**Exercise: comparing band gaps across crystals that contain indium**

Here we look at 10 crystals that contain indium. Their band gaps were calculated with revPBE, using GPAW, and are collected in the table. The crystal structures used here had been relaxed beforehand with PBEsol. The mean atomic mass in the table is simply derived from the formula of each crystal.

```
crystal	mean atomic mass (u)	band gap (eV)
InTe (P6_3/mmc)	121	0.0
InAs (zinc blende)	95	0.0
In6AgHg (P-6m2)	125	0.0
InPtSn (half-Heusler)	143	0.0
In2AsP (Cm)	84	0.3
In6AsP5 (C222)	77	0.6
AlGaIn2S6 (Cm)	52	1.2
LuGa2InO6 (P-3m1)	53	1.8
InAlN2 (R-3m)	42	2.0
Al2GaInO6 (Pm)	33	2.6
```

Of the crystals in the table, 3 contain aluminium. Their mean band gap is 1.9 eV, compared with 0.4 eV for all the others. If we order the crystals by mean atomic mass, the band gap mostly falls along the list. Check LuGa2InO6 and AlGaIn2S6 for yourself. LuGa2InO6 has the higher mean atomic mass (53 u, against 52 u for AlGaIn2S6), yet its band gap (1.8 eV) is larger than that of AlGaIn2S6 (1.2 eV).